# Films that contain germanium, calculated mean nearest-neighbour distance, surface energy and work function

Below are mean nearest-neighbour distance, surface energy and work function of 13 films that contain germanium. All values were calculated with PBEsol in Quantum ESPRESSO.

```json
[
  {"crystal": "VGeO4(100)", "crystal structure": "Cmmm", "film": "6.3 Å", "mean nearest-neighbour distance (Å)": 1.81, "surface energy (J/m²)": 0.61, "work function (eV)": 6.073},
  {"crystal": "Ni2SiGe(010)", "crystal structure": "Pmc2_1", "film": "5.6 Å", "mean nearest-neighbour distance (Å)": 2.26, "surface energy (J/m²)": 2.21, "work function (eV)": 4.516},
  {"crystal": "CoNiSiGe(010)", "crystal structure": "Pmn2_1", "film": "10.5 Å", "mean nearest-neighbour distance (Å)": 2.29, "surface energy (J/m²)": 2.41, "work function (eV)": 4.794},
  {"crystal": "Ni2Ge(10-10)", "crystal structure": "P6_3/mmc", "film": "3.4 Å", "mean nearest-neighbour distance (Å)": 2.33, "surface energy (J/m²)": 1.80, "work function (eV)": 4.636},
  {"crystal": "CoNiSi2Ge2(11-20)", "crystal structure": "R3m", "film": "7.8 Å", "mean nearest-neighbour distance (Å)": 2.34, "surface energy (J/m²)": 1.40, "work function (eV)": 4.915},
  {"crystal": "NiGe(100)", "crystal structure": "Pnma", "film": "8.0 Å", "mean nearest-neighbour distance (Å)": 2.35, "surface energy (J/m²)": 2.03, "work function (eV)": 4.707},
  {"crystal": "NiPdGe2(100)", "crystal structure": "Pmn2_1", "film": "7.0 Å", "mean nearest-neighbour distance (Å)": 2.36, "surface energy (J/m²)": 1.48, "work function (eV)": 4.553},
  {"crystal": "PtIrSiGe(100)", "crystal structure": "Pmn2_1", "film": "7.2 Å", "mean nearest-neighbour distance (Å)": 2.37, "surface energy (J/m²)": 1.93, "work function (eV)": 4.902},
  {"crystal": "SiGe2Pb(11-20)", "crystal structure": "P3m1", "film": "4.1 Å", "mean nearest-neighbour distance (Å)": 2.44, "surface energy (J/m²)": 0.63, "work function (eV)": 4.497},
  {"crystal": "TiPdGe(10-10)", "crystal structure": "P-62m", "film": "7.6 Å", "mean nearest-neighbour distance (Å)": 2.53, "surface energy (J/m²)": 1.84, "work function (eV)": 4.355},
  {"crystal": "RuGe(110)", "crystal structure": "CsCl type", "film": "10.6 Å", "mean nearest-neighbour distance (Å)": 2.54, "surface energy (J/m²)": 1.52, "work function (eV)": 4.932},
  {"crystal": "ZrPtGe(110)", "crystal structure": "half-Heusler", "film": "6.5 Å", "mean nearest-neighbour distance (Å)": 2.58, "surface energy (J/m²)": 2.12, "work function (eV)": 4.124},
  {"crystal": "ZrGe(001)", "crystal structure": "rock salt", "film": "10.8 Å", "mean nearest-neighbour distance (Å)": 2.67, "surface energy (J/m²)": 1.06, "work function (eV)": 4.386}
]
```

The work function does not follow the surface energy in any clear way here. Mean surface energy: 1.89 J/m² for the 6 crystals that contain nickel, 1.39 J/m² for the rest.